## Calculated distance to the site's neighbours and maximum atomic spin moment for point defects in crystals that contain phosphorus

The table lists 6 point defects in crystals that contain phosphorus with their distance to the site's neighbours and maximum atomic spin moment. All values were calculated with PBE in GPAW 26.7.0.

```
crystal  crystal structure                            defect  mean distance to neighbours (Å)  max. spin moment of an atom (μB)
AsPO4                    –  F-doped, sheet, cell of 24 atoms                             1.57                               0.4
B6P                   R-3m         S-doped, cell of 28 atoms                             1.89                               0.3
Y3BePS4              P-43m        Si-doped, cell of 36 atoms                             2.99                               0.1
Fe2P                P4/nmm                          6.25% Mn                             2.22                               2.3
LiP5                Pna2_1        Si-doped, cell of 24 atoms                             2.32                               0.2
Ge2AsP                   –                   11.1% Si, sheet                             2.40                               0.2
```

On the whole, a crystal with a larger maximum atomic spin moment has a smaller distance to the site's neighbours. This is a tendency, not a law. Fe2P with 6.25% Mn is an exception. Its maximum atomic spin moment is larger than that of F-doped AsPO4 (2.3 μB against 0.4 μB). Yet its distance to the site's neighbours is larger: 2.22 Å against 1.57 Å.